Calculated band gaps of crystals that contain sulfur

For 13 crystals that contain sulfur, the band gaps were calculated with r2SCAN0 using VASP, and the results are collected in the table below. Structural relaxation had been carried out beforehand with PBEsol, and the resulting structures were used without further change. It should be kept in mind that the mean atomic mass follows from the formula and is therefore not an outcome of the calculations.

| crystal | band gap (eV) | mean atomic mass (u) |
|---|---|---|
| Pb4TeSeS2 (Cmmm) | 1.275 | 137.44 |
| CdHg4S5 (R3m) | 1.529 | 107.51 |
| MgPb2Se2S (Immm) | 2.023 | 104.78 |
| Sr4Te3S (Pm-3m) | 3.516 | 95.67 |
| Sr2TeS (P4/mmm) | 3.633 | 83.72 |
| CdS (P3m1) | 3.057 | 72.23 |
| Sr4TeS3 (Pm-3m) | 3.977 | 71.78 |
| Ga2AgAuS4 (P222_1) | 2.387 | 71.57 |
| Al2AgAuS4 (P222_1) | 3.304 | 60.88 |
| SrS (rock salt) | 4.359 | 59.84 |
| Zn5SeS4 (R3m) | 3.848 | 53.41 |
| Na3LiS4 (P3m1) | 3.314 | 25.52 |
| BeS (zinc blende) | 5.024 | 20.54 |

The largest band gap in the table belongs to BeS, at 5.024 eV, while the smallest is that of Pb4TeSeS2, at 1.275 eV. Crystals with a larger band gap tend to have a lower mean atomic mass, although the relation is not strict. Sr4Te3S departs from this tendency: its band gap is larger than that of Ga2AgAuS4 (3.516 eV against 2.387 eV), yet its mean atomic mass is higher (95.67 u against 71.57 u). Averaged over the 3 crystals that contain selenium, the band gap is 2.382 eV. For the others, the mean is 3.410 eV.